**Calculated values of density and mean nearest-neighbour distance across crystals that contain gallium**

Using PET-MAD-S 1.6 as implemented in UPET, we computed the density and mean nearest-neighbour distance of 8 crystals that contain gallium. The table below summarizes these values. No calculation is needed for the mean atomic mass, which follows from the formula of each crystal.

| crystal | structure | density (g/cm³) | mean atomic mass (u) | mean nearest-neighbour distance (Å) |
|---|---|---|---|---|
| SrGaGeH | P3m1 | 5.00 | 57.75 | 2.1147 |
| AlGa2In2As5 | P1 | 5.13 | 77.07 | 2.4934 |
| GaIn5AsP5 | Pmm2 | 4.80 | 72.80 | 2.5232 |
| ScGaSb2 | R-3m | 5.97 | 89.55 | 2.8997 |
| Ti2AlGa | Pmmm | 5.07 | 48.11 | 2.7836 |
| GaBPN | P3m1 | 4.42 | 31.38 | 1.7802 |
| Al2GaAu3Te6 | Cm | 6.66 | 123.35 | 2.6375 |
| NbGa6W2 | C222 | 10.49 | 97.66 | 2.6114 |

As a rule, though not without exceptions, a higher density goes along with a higher mean atomic mass in this set. The trend does not hold for Ti2AlGa and GaIn5AsP5. Although the density of Ti2AlGa, 5.07 g/cm³, is higher than that of GaIn5AsP5, 4.80 g/cm³, its mean atomic mass is lower, at 48.11 u against 72.80 u. The lower density of GaIn5AsP5 compared with Ti2AlGa, despite its heavier atoms, follows from its volume per atom of 25.173 Å³, which exceeds the 15.758 Å³ of Ti2AlGa.